Table of density of states near the Fermi level, change in volume per atom and distance to the site's neighbours: bismuth-doped crystals

Logged here are 6 bismuth-doped crystals with their density of states near the Fermi level, change in volume per atom and distance to the site's neighbours, computed at the r2SCAN level using VASP.

| crystal | crystal structure | defect | DOS within 0.4 eV of the Fermi level (states/eV per atom) | change in volume (%) | mean distance to neighbours (Å) |
|---|---|---|---|---|---|
| Si2GeSnC2 | I-4m2 | Bi-doped, cell of 30 atoms | 0.142 | 1.42 | 2.287 |
| Si5GeSn2 | R3m | Bi-doped, cell of 32 atoms | 0.127 | 2.54 | 2.715 |
| WN | P6_3mc | Bi-doped, cell of 32 atoms | 0.370 | 3.87 | 2.432 |
| SiSn2C | P-4m2 | Bi-doped, cell of 32 atoms | 0.132 | 1.25 | 2.540 |
| ThRu2Ge2 | I4/mmm | Bi-doped, cell of 25 atoms | 0.434 | 2.78 | 2.676 |
| AlRu | CsCl type | Bi-doped, cell of 32 atoms | 0.563 | 2.97 | 2.813 |

Of the crystals listed, Bi-doped AlRu has the highest density of states near the Fermi level, at 0.563 states/eV per atom, whilst Bi-doped Si5GeSn2 has the lowest, at 0.127 states/eV per atom. Change in volume per atom and density of states near the Fermi level broadly go together here: a larger change in volume per atom usually comes with a higher density of states near the Fermi level. Compare Bi-doped Si5GeSn2 and Bi-doped Si2GeSnC2. Although Bi-doped Si5GeSn2 has the larger change in volume per atom (2.54 %, with 1.42 % for Bi-doped Si2GeSnC2), its density of states near the Fermi level is lower, at 0.127 states/eV per atom against 0.142 states/eV per atom. Splitting the table, the 3 crystals that contain silicon average 0.134 states/eV per atom in density of states near the Fermi level, and the rest average 0.456 states/eV per atom.